# Point defects in crystals that contain tellurium: defect formation energy, maximum shift of a host atom, gap between filled and empty levels and outward shift of the neighbours

The table below gives the defect formation energy, maximum shift of a host atom, gap between filled and empty levels and outward shift of the neighbours of 10 point defects in crystals that contain tellurium, as calculated with LDA in VASP 6.6.1.

```json
[
  {"crystal": "MgZnCdHgTe4", "crystal structure": "I-4", "defect": "Cd-on-Mg antisite, cell of 32 atoms", "defect formation energy (eV)": 0.94, "max. shift of a host atom (Å)": 0.0, "gap between filled and empty levels (eV)": 0.637, "mean outward shift of neighbours (Å)": 0.02},
  {"crystal": "MgCdTe2", "crystal structure": "P3m1", "defect": "Mg-on-Cd antisite, cell of 36 atoms", "defect formation energy (eV)": -0.98, "max. shift of a host atom (Å)": 0.0, "gap between filled and empty levels (eV)": 1.395, "mean outward shift of neighbours (Å)": -0.02},
  {"crystal": "Sb2TeSe2", "crystal structure": "–", "defect": "Se-on-Te antisite, sheet, cell of 35 atoms", "defect formation energy (eV)": -0.21, "max. shift of a host atom (Å)": 0.0, "gap between filled and empty levels (eV)": 0.580, "mean outward shift of neighbours (Å)": -0.02},
  {"crystal": "BiSb3Te6", "crystal structure": "–", "defect": "Te vacancy (site 6 of 6), sheet, cell of 19 atoms", "defect formation energy (eV)": 1.31, "max. shift of a host atom (Å)": 0.2, "gap between filled and empty levels (eV)": 0.301, "mean outward shift of neighbours (Å)": -0.06},
  {"crystal": "VGaAg2Te4", "crystal structure": "I-4", "defect": "Ag vacancy (site 2 of 2), cell of 31 atoms", "defect formation energy (eV)": 0.11, "max. shift of a host atom (Å)": 0.2, "gap between filled and empty levels (eV)": 0.000, "mean outward shift of neighbours (Å)": -0.21},
  {"crystal": "Zn5CdTe3S3", "crystal structure": "P3m1", "defect": "Te-on-S antisite (site 3 of 3), cell of 36 atoms", "defect formation energy (eV)": 0.76, "max. shift of a host atom (Å)": 0.2, "gap between filled and empty levels (eV)": 0.000, "mean outward shift of neighbours (Å)": 0.21},
  {"crystal": "ScBiTeSeS", "crystal structure": "–", "defect": "Te-on-S antisite (next to 2 Bi and 4 Sc), sheet, cell of 20 atoms", "defect formation energy (eV)": 1.29, "max. shift of a host atom (Å)": 0.3, "gap between filled and empty levels (eV)": 0.577, "mean outward shift of neighbours (Å)": 0.14},
  {"crystal": "SbAsTe2S", "crystal structure": "–", "defect": "Sb-on-Te antisite (3-fold site), sheet, cell of 35 atoms", "defect formation energy (eV)": 0.64, "max. shift of a host atom (Å)": 0.3, "gap between filled and empty levels (eV)": 0.000, "mean outward shift of neighbours (Å)": -0.16},
  {"crystal": "Cd5HgTe6", "crystal structure": "P3m1", "defect": "Te-on-Cd antisite (site 5 of 5), cell of 36 atoms", "defect formation energy (eV)": 2.20, "max. shift of a host atom (Å)": 0.4, "gap between filled and empty levels (eV)": 0.223, "mean outward shift of neighbours (Å)": 0.17},
  {"crystal": "Cd3TeS2", "crystal structure": "P3m1", "defect": "Cd vacancy (next to 1 S and 3 Te), −3% biaxial strain in the (0001) plane, cell of 23 atoms", "defect formation energy (eV)": 1.06, "max. shift of a host atom (Å)": 0.4, "gap between filled and empty levels (eV)": 0.000, "mean outward shift of neighbours (Å)": -0.37}
]
```

A similar gap between filled and empty levels, 0.580 eV for the Se-on-Te antisite in Sb2TeSe2 and 0.577 eV for the Te-on-S antisite in ScBiTeSeS, is accompanied here by a distinct difference in maximum shift of a host atom, 0.0 Å as compared with 0.3 Å. In general, a larger gap between filled and empty levels is accompanied by a smaller maximum shift of a host atom, though the relation is not strict. The tendency does not hold for the Te-on-S antisite in ScBiTeSeS and the Ag vacancy in VGaAg2Te4. With a gap between filled and empty levels of 0.577 eV, the Te-on-S antisite in ScBiTeSeS lies above the Ag vacancy in VGaAg2Te4 at 0.000 eV, yet the maximum shift of a host atom of the Te-on-S antisite in ScBiTeSeS is larger, with 0.3 Å against 0.2 Å.

Defect energies are stated for neutral defects, with atoms exchanged with the pure elements.